We calculated the change in volume per atom and distance to the site's neighbours of 16 point defects in crystals that contain aluminium with HSE06 in the unnamed plane-wave code. The results are collected in the table below.

```
crystal	crystal structure	defect	change in volume (%)	mean distance to neighbours (Å)
Al5Mo	P6_322	12.5% Mn	-0.8	2.74
Ti4AlRu5	P4/mmm	5% Hf	0.7	2.85
Al3Cu2	P-3m1	Sn-doped, cell of 30 atoms	2.6	2.63
Al4C3	R-3m	In-doped, cell of 63 atoms	1.2	2.06
TiTaAl2	P4/mmm	Ga-doped, cell of 32 atoms	-0.2	2.84
Ti2AlC	P6_3/mmc	Nb-doped, cell of 32 atoms	0.3	2.14
TaAlCo2	Heusler	Zr-doped, cell of 32 atoms	0.9	2.63
Al4In3As7	R3m	P-doped, cell of 42 atoms	-0.5	2.43
NbAl3	I4/mmm	2.08% In	0.6	2.87
Al3Ni2	P-3m1	Co-doped, cell of 45 atoms	-0.2	2.51
NbAlO4	C2/m	16.7% Ga	1.0	1.97
Al2Cu	I4/mcm	12.5% Ti	2.9	2.64
CaAl2O4	P2_1/m	Ti-doped, cell of 56 atoms	1.3	1.99
AlNi	CsCl type	6.25% Hf	2.7	2.55
AlAs	zinc blende	Re-doped, cell of 54 atoms	0.0	2.42
AlCuPt2	P4/mmm	12.5% Si	-0.3	2.68
```

For these crystals, the distance to the site's neighbours and the change in volume per atom are not related in any obvious way. For Zr-doped TaAlCo2 and Al2Cu with 12.5% Ti, the distance to the site's neighbours is 2.63 Å and 2.64 Å, respectively, which is nearly the same. The change in volume per atom is 0.9 % and 2.9 %, which is clearly different. NbAl3 with 2.08% In has the largest distance to the site's neighbours, 2.87 Å. NbAlO4 with 16.7% Ga has the smallest, 1.97 Å.